### Data for films with (100) faces: calculated electron affinity, ionisation energy and minimum direct gap

The table below lists the electron affinity, ionisation energy and minimum direct gap of 13 films with (100) faces. All values were calculated with r2SCAN in VASP 6.6.1. All structures were first relaxed with PBEsol. Only then were the listed properties calculated, with a different method.

| crystal | crystal structure | film | electron affinity (eV) | ionisation energy (eV) | minimum direct gap (eV) |
|---|---|---|---|---|---|
| CsHF2(100) | I4/mcm | 9.2 Å | 0.6 | 7.871 | 7.2 |
| BaIF(100) | P4/nmm | 11.5 Å | 1.0 | 5.363 | 4.3 |
| Rb2CdCl4(100) | I4/mmm | 13.0 Å | 2.7 | 6.490 | 4.1 |
| HfO2(100) | P4_2/nmc | 8.9 Å | 1.5 | 5.329 | 3.8 |
| Mg3Se2S(100) | I-4m2 | 4.1 Å | 2.7 | 6.402 | 3.7 |
| TiO2(100) | P4_2/mnm | 4.6 Å | 4.7 | 8.387 | 3.7 |
| Al4InAs2P3(100) | Imm2 | 4.0 Å | 3.7 | 5.775 | 2.3 |
| SnO2(100) | – | 12 Å, O at the surface | 6.5 | 8.483 | 2.0 |
| SiGeSn(100) | Ima2 | 6.2 Å, H-capped | 3.3 | 4.772 | 1.4 |
| SiGe(100) | Pmma | 9.8 Å, H-capped | 3.4 | 4.680 | 1.4 |
| SrZnNF(100) | P4/nmm | 7.3 Å | 3.3 | 4.634 | 1.3 |
| Sc3Al2N5(100) | C2/m | 13.2 Å | 2.9 | 4.104 | 1.2 |
| Pb5TeSe4(100) | C2/m | 12.6 Å | 3.8 | 4.707 | 0.9 |

The largest minimum direct gap in the table belongs to CsHF2(100) (7.2 eV). The smallest minimum direct gap belongs to Pb5TeSe4(100) (0.9 eV). The ionisation energy and the minimum direct gap tend to go together here. Where the ionisation energy is higher, the minimum direct gap is mostly larger as well. Compare SnO2(100) with BaIF(100): the ionisation energy of SnO2(100) is higher (8.483 eV against 5.363 eV), while its minimum direct gap is smaller (2.0 eV against 4.3 eV). This runs against the tendency. A mean minimum direct gap of 4.3 eV is found for the 3 crystals that contain fluorine, against 2.4 eV for all other crystals in the table.